# Films with (001) faces and their electron affinity, minimum direct gap and ionisation energy

For 10 films with (001) faces, the electron affinity, minimum direct gap and ionisation energy were calculated with r2SCAN, using GPAW 26.7.0, and the results are collected in the following table. The crystal structures had been relaxed with PBE before these calculations.

```
crystal      crystal structure                     film  electron affinity (eV)  minimum direct gap (eV)  ionisation energy (eV)
GeO2(001)             P4_12_12                   11.0 Å                    5.94                     2.57                   8.501
CdSe2(001)                Pa-3                   13.5 Å                    4.24                     1.29                   5.237
MgCdS2(001)                  –  10 Å, Cd at the surface                    4.23                     2.53                   4.978
Hg(001)                      –   8 Å, Hg at the surface                    3.95                     1.94                   5.434
BiS2(001)                 C2/m                   22.0 Å                    3.82                     1.66                   5.256
Ge(001)                diamond         13.0 Å, H-capped                    3.82                     0.98                   4.797
ScN(001)             rock salt                    4.5 Å                    2.59                     0.91                   3.506
CsGaS2(001)               C2/c                   16.6 Å                    2.38                     3.10                   5.482
NaBr(001)            rock salt                    9.1 Å                    1.71                     5.02                   6.725
KF(001)              rock salt                   16.3 Å                    0.37                     5.98                   6.353
```

As the minimum direct gap increases, the ionisation energy mostly increases too. Not every pair follows this pattern. For MgCdS2(001) the minimum direct gap is 2.53 eV and for BiS2(001) it is 1.66 eV, so MgCdS2(001) has the larger minimum direct gap, yet the ionisation energy of MgCdS2(001), 4.978 eV, is lower than the 5.256 eV of BiS2(001). Comparing KF(001) with GeO2(001) yields one more exception: the minimum direct gap is larger for KF(001) (5.98 eV) than for GeO2(001) (2.57 eV), but the ionisation energy of KF(001) (6.353 eV) is lower than that of GeO2(001) (8.501 eV). GeO2(001) (minimum direct gap 2.57 eV, ionisation energy 8.501 eV) and MgCdS2(001) (minimum direct gap 2.53 eV, ionisation energy 4.978 eV) agree closely in the first property and differ clearly in the second.